Using GPAW, I obtained the ionisation energy, minimum direct gap, surface energy and electron affinity of 15 films that contain selenium at the r2SCAN level. These calculated values are listed in the table.

```
crystal            crystal structure    film  ionisation energy (eV)  minimum direct gap (eV)  surface energy (J/m²)  electron affinity (eV)
CsYHgSe3(110)                   Cmcm   8.1 Å                   5.392                      2.7                   0.34                     2.8
NaCuSe(100)                   P4/nmm   8.1 Å                   3.502                      0.7                   0.45                     2.8
Zn4SeS3(11-20)                  P3m1   5.7 Å                   6.375                      3.1                   0.48                     3.2
Pb2TeSe(110)                    P4mm   6.3 Å                   4.602                      1.3                   0.14                     3.3
MgPbTeSe(11-20)                  R3m   8.5 Å                   5.258                      2.1                   0.30                     3.4
Zn3Se2S(100)                  Cmc2_1   5.9 Å                   6.350                      3.0                   0.43                     3.4
SnPb2Te2Se(11-20)              P-3m1   4.4 Å                   4.696                      1.4                   0.20                     3.4
ZnCd2SeS2(100)                 I-4m2   4.1 Å                   5.893                      2.3                   0.36                     3.5
Zn2CdSeS2(11-20)                P3m1   5.9 Å                   6.113                      2.4                   0.41                     3.7
MgCdSeS(11-20)                  P3m1  10.4 Å                   6.165                      2.5                   0.44                     3.7
Zn2CdSe3(11-20)                 P3m1   8.2 Å                   5.987                      2.1                   0.35                     3.9
CdSe(11-20)                 wurtzite   6.4 Å                   6.089                      2.1                   0.36                     3.9
CdHgSeS(11-20)                   R3m   6.5 Å                   5.791                      1.5                   0.34                     4.3
TlCuSe2(110)                   I-42d   4.1 Å                   4.992                      0.4                   0.30                     4.6
ZnIn2Se4(101)                  I-42m  10.2 Å                   6.031                      1.5                   0.51                     4.6
```

The calculated ionisation energy is lowest for NaCuSe(100), with 3.502 eV, and highest for Zn4SeS3(11-20), with 6.375 eV. As a rule, though not without exception, a crystal with a larger minimum direct gap also has a higher ionisation energy here. I find a departure from this tendency in CsYHgSe3(110) and CdSe(11-20). The minimum direct gap is 2.7 eV for CsYHgSe3(110) and 2.1 eV for CdSe(11-20), so it is larger for CsYHgSe3(110), yet the ionisation energy of CsYHgSe3(110), 5.392 eV, is lower than the 6.089 eV of CdSe(11-20). The comparison of MgPbTeSe(11-20) with ZnIn2Se4(101) runs against the tendency too: the minimum direct gap is larger for MgPbTeSe(11-20) (2.1 eV) than for ZnIn2Se4(101) (1.5 eV), but the ionisation energy of MgPbTeSe(11-20) (5.258 eV) is lower than the 6.031 eV I calculate for ZnIn2Se4(101). Of the crystals in the table, 6 contain zinc. Their ionisation energy averages 6.125 eV, against 5.165 eV for all others.